Crystals of space group C2/c, calculated formation energy, mean nearest-neighbour distance and density

This table contains 11 crystals of space group C2/c and their formation energy, mean nearest-neighbour distance and density, each calculated with r2SCAN in the unnamed plane-wave code. The results do not indicate which of these crystals can actually be made. Some of them have so far only been proposed on paper.

```
crystal     formation energy (eV/atom)  mean nearest-neighbour distance (Å)  density (g/cm³)
SrCa2                             0.01                                 4.02             1.96
Ge3TeSe2                         -0.07                                 2.77             5.84
Rb2KF3                           -2.89                                 2.72             3.49
NaMgAlSe3                        -1.07                                 2.46             3.52
Ta2Se5                           -0.66                                 2.44             7.24
Ga2Co3GeSn                       -0.04                                 2.43             8.61
Ta2S5                            -0.95                                 2.30             5.67
YBiO4                            -2.21                                 2.09             7.59
LiNbO3                           -2.74                                 1.94             4.09
Ta2O5                            -3.09                                 1.89             8.75
YScSi2O7                         -3.46                                 1.72             3.71
```

The highest formation energy in the table belongs to SrCa2, at 0.01 eV/atom. The lowest formation energy belongs to YScSi2O7, at -3.46 eV/atom. The formation energy and the mean nearest-neighbour distance generally rise together across the table. Ta2S5 and Rb2KF3 run against this tendency: Ta2S5 has the higher formation energy (-0.95 eV/atom against -2.89 eV/atom), yet its mean nearest-neighbour distance is smaller (2.30 Å against 2.72 Å). Moving down the group in the series Ta2O5 -3.09 eV/atom, Ta2S5 -0.95 eV/atom, Ta2Se5 -0.66 eV/atom, the formation energy grows at each step. Averaged over the 4 crystals that contain oxygen, the formation energy is -2.88 eV/atom, against -0.81 eV/atom for the rest.